What follows is a table of Young's modulus, density, volume per atom and bulk modulus for 10 crystals of space group Pm, computed with MACE-MPA-0 in MACE 0.3.16.

| crystal | Young's modulus (GPa) | density (g/cm³) | volume per atom (Å³) | bulk modulus (GPa) |
|---|---|---|---|---|
| Ti5Ni3Si8 | 157.14 | 4.9 | 13.7 | 137.68 |
| Si5Sn3 | 71.43 | 4.0 | 25.5 | 68.75 |
| AlGa2As2N | 84.83 | 4.9 | 18.8 | 71.20 |
| ZrSi2GeO8 | 341.72 | 5.0 | 9.7 | 230.71 |
| Cu3Ag3Sn2 | 58.25 | 9.2 | 16.9 | 81.09 |
| Ti5Ni2PdSi8 | 106.35 | 5.0 | 14.2 | 123.26 |
| AlGaIn6P8 | 80.76 | 4.3 | 25.2 | 71.23 |
| Li2Al2SeS3 | 47.74 | 2.4 | 21.1 | 37.52 |
| ZrHfTi2Se8 | 66.72 | 6.2 | 22.4 | 57.42 |
| Zr4Ti3VSi8 | 232.05 | 5.0 | 16.1 | 146.91 |

By and large, the bulk modulus is higher for crystals whose Young's modulus is higher. Against the tendency, Si5Sn3 and Cu3Ag3Sn2 stand the other way round in bulk modulus: Si5Sn3 has the higher Young's modulus (71.43 GPa vs. 58.25 GPa), but a bulk modulus of 68.75 GPa, which is lower than 81.09 GPa.

The highest Young's modulus in the table belongs to ZrSi2GeO8 at 341.72 GPa, and the lowest to Li2Al2SeS3 at 47.74 GPa. The 3 crystals that contain zirconium have a mean Young's modulus of 213.50 GPa, the others one of 86.64 GPa.